**Crystals that contain germanium and their volume per atom and effective hole mass**

All entries are calculated values: the volume per atom and effective hole mass of 15 crystals that contain germanium, computed with SCAN using VASP.

```
crystal                     volume per atom (Å³)  hole mass (mₑ)
HfGeO4 (P2_1/c)                            10.79            1.82
SiGeSn2O8 (Pmmm)                           10.39            1.71
HfGe2SnO8 (Cmmm)                           10.79            1.53
NaGeNO (R3m)                               17.11            1.33
Ca2GeO4 (I4/mmm)                           11.71            1.28
La3AgGeS7 (P6_3)                           23.27            1.11
TiGeSn2Se4S4 (C2)                          28.21            0.80
NbGeAsO6 (P312)                            12.24            0.58
Si2GeC3 (P6_3mc)                           10.89            0.55
Sc2Au2GeSn (P-4m2)                         20.91            0.26
ScAuGe (half-Heusler)                      19.80            0.21
Si5Ge7 (Pm)                                21.58            0.14
CsGeCl3 (cubic perovskite)                 28.98            0.09
SiGe9 (Imm2)                               22.60            0.06
CsGeBr3 (cubic perovskite)                 33.57            0.06
```

The 6 crystals that contain oxygen have a mean effective hole mass of 1.38 mₑ, compared with 0.36 mₑ for the others. Effective hole mass and volume per atom are negatively correlated in this set: crystals whose effective hole mass is larger mostly have a smaller volume per atom. The trend does not hold for La3AgGeS7 and ScAuGe. Although the effective hole mass of La3AgGeS7, 1.11 mₑ, is larger than that of ScAuGe, 0.21 mₑ, the volume per atom of La3AgGeS7 (23.27 Å³) is larger than that of ScAuGe (19.80 Å³).

Calculations of this kind do not show whether all of these crystals can be made, and some of them exist only on paper.